Crystals that contain tantalum: elastic constant C13, formation energy and volume per atom

Listed here are 8 crystals that contain tantalum together with their elastic constant C13, formation energy and volume per atom, each obtained from a PBEsol calculation in the unnamed plane-wave code.

\begin{tabular}{lrrrr}
\hline
crystal & structure & C13 (GPa) & formation energy (eV/atom) & volume per atom (Å³) \\
\hline
Hf2TiTaN4 & I-4m2 & 117 & -1.6790 & 10.68 \\
Ta2Al3 & P4/m & 118 & -0.2359 & 16.06 \\
Ta2AlCu & P4/mmm & 132 & -0.0643 & 15.45 \\
TaNbMo2 & P4/mmm & 152 & -0.1603 & 16.30 \\
Ta4NbN5 & P-6m2 & 158 & -1.3342 & 10.64 \\
TaAlCoNi & P4mm & 162 & -0.4362 & 12.59 \\
TaAlCoPt & P4mm & 172 & -0.6409 & 13.67 \\
Ta2Nb3MoC6 & P3m1 & 218 & -0.5350 & 10.84 \\
\hline
\end{tabular}

Among these crystals, Ta2Nb3MoC6 has the highest elastic constant C13, at 218 GPa, and Hf2TiTaN4 the lowest, at 117 GPa. No clear connection between the elastic constant C13 and the volume per atom can be seen among these crystals. Although their elastic constants C13 are close (117 GPa for Hf2TiTaN4, 118 GPa for Ta2Al3), the volumes per atom of Hf2TiTaN4 and Ta2Al3 differ clearly: 10.68 Å³ against 16.06 Å³.